Computed maximum gap near the Fermi level and maximum atomic spin moment in point defects in crystals that contain sulfur

The table below lists the maximum gap near the Fermi level and maximum atomic spin moment of 14 point defects in crystals that contain sulfur, all calculated with SCAN in VASP. All calculations start from crystal structures that were first relaxed with r2SCAN.

| crystal | crystal structure | defect | max. gap near the Fermi level (eV) | max. spin moment of an atom (μB) |
|---|---|---|---|---|
| Pb5Se2S3 | R-3m | Pb vacancy (site 2 of 3), cell of 29 atoms | 0.88 | 0.0 |
| Rb4TeS | R-3m | Rb vacancy (4-fold site), cell of 23 atoms | 2.05 | 0.2 |
| KLaSiS4 | P2_1/m | 12.5% Cl | 1.14 | 0.2 |
| Al2CdS4 | I-4 | Ge-doped, cell of 35 atoms | 1.88 | 0.2 |
| MgCdS2 | P3m1 | As-doped, cell of 36 atoms | 1.63 | 0.3 |
| HfS2 | I-42d | 25% Al | 1.68 | 0.3 |
| HgS | P3_221 | As-doped, cell of 24 atoms | 0.73 | 0.3 |
| MgS | wurtzite | 2.78% As | 2.48 | 0.3 |
| CsLaS2 | R-3m | As-doped, cell of 28 atoms | 1.43 | 0.3 |
| ZnS | zinc blende | Si-doped, cell of 32 atoms | 1.53 | 0.4 |
| AlGaS3 | Cm | Al vacancy (4-fold site), cell of 29 atoms | 0.82 | 0.4 |
| Sn2SO3 | R-3m | Sn vacancy (6-fold site), cell of 23 atoms | 1.86 | 0.6 |
| SiS2 | I-42d | Mn-doped, cell of 24 atoms | 0.91 | 3.2 |
| MnS | R-3m | Sb-doped, cell of 28 atoms | 1.11 | 4.4 |

Knowing the maximum gap near the Fermi level of a crystal in this set says little about its maximum atomic spin moment. At one end of the range stands MgS with 2.78% As, with a maximum gap near the Fermi level of 2.48 eV, and at the other As-doped HgS, with 0.73 eV.